### Table of maximum atomic spin moment and substitution energy for platinum-doped crystals

We calculated the maximum atomic spin moment and substitution energy of 13 platinum-doped crystals with r2SCAN. The calculations were run in the unnamed code. The results are in the table.

```
crystal  crystal structure                      defect  max. spin moment of an atom (μB)  substitution energy (eV)
CuPN2                I-42d  Pt-doped, cell of 32 atoms                             0.511                       2.8
ZnS               wurtzite  Pt-doped, cell of 36 atoms                             0.900                       3.3
InNi3           Cu3Au type  Pt-doped, cell of 32 atoms                             0.377                      -0.6
LiNbO3                 R3c  Pt-doped, cell of 70 atoms                             0.737                       7.2
FeCo3               P4/mmm  Pt-doped, cell of 32 atoms                             2.917                       0.1
Fe                     fcc  Pt-doped, cell of 27 atoms                             2.969                      -0.8
Fe2As               P4/nmm  Pt-doped, cell of 24 atoms                             2.999                      -0.1
FeNi3           Cu3Au type  Pt-doped, cell of 32 atoms                             3.237                      -0.3
BiFeO3                 R3c  Pt-doped, cell of 40 atoms                             3.881                       3.9
HgS            zinc blende  Pt-doped, cell of 32 atoms                             0.808                       1.5
Ni2SiO4             spinel  Pt-doped, cell of 28 atoms                             1.694                       4.4
MgSe           zinc blende  Pt-doped, cell of 54 atoms                             0.926                       4.6
ZnO            zinc blende  Pt-doped, cell of 32 atoms                             1.123                       5.7
```

The substitution energy is highest for Pt-doped LiNbO3, at 7.2 eV. It is lowest for Pt-doped Fe, at -0.8 eV. Looking at the maximum atomic spin moment and the substitution energy together, we find no clear relation between them. Taking only the 4 crystals that contain oxygen, the mean substitution energy is 5.3 eV. Taking all the others, it is 1.2 eV. Each defect is neutral. Its energy is for atoms taken from or given to the pure elements.